## Crystals of space group Fmm2 and their calculated volume per atom, shear modulus and bulk modulus

The following table gives the calculated volume per atom, shear modulus and bulk modulus for each of 12 crystals of space group Fmm2. All values were obtained with r2SCAN in the unnamed code.

```
crystal       volume per atom (Å³)  shear modulus (GPa)  bulk modulus (GPa)
Al2Ga2AsP3                  20.987                52.24                  85
BaCuGe3                     21.195                40.94                  66
ZnCu2SnSe2S2                21.395                29.03                  70
Al2Ga2As3P                  22.192                48.12                  78
ZnCu2PbSe2S2                22.240                22.68                  64
Si9GeSn2                    23.718                43.18                  75
AlGaIn2As2P2                24.178                39.14                  71
Si3Sn                       24.722                40.42                  72
Ga2Ag2TeSe3                 26.186                17.49                  54
Ga3InSb2As2                 27.142                34.59                  57
K3PSe2S2                    29.506                 7.84                  18
ZnCd3Te2Se2                 30.220                16.95                  48
```

Among these crystals, ZnCd3Te2Se2 has the largest volume per atom and Al2Ga2AsP3 the smallest. In most cases, the crystals whose bulk modulus is higher are those whose volume per atom is smaller. Consider, as a counterexample, Si9GeSn2 and BaCuGe3. The bulk modulus is 75 GPa for Si9GeSn2 and 66 GPa for BaCuGe3, whereas the volume per atom is 23.718 Å³ and 21.195 Å³, so the volume per atom of Si9GeSn2 is larger despite its higher bulk modulus. If we separate the 3 crystals that contain copper from the rest, we find a mean volume per atom of 21.610 Å³ for them and of 25.428 Å³ for the others.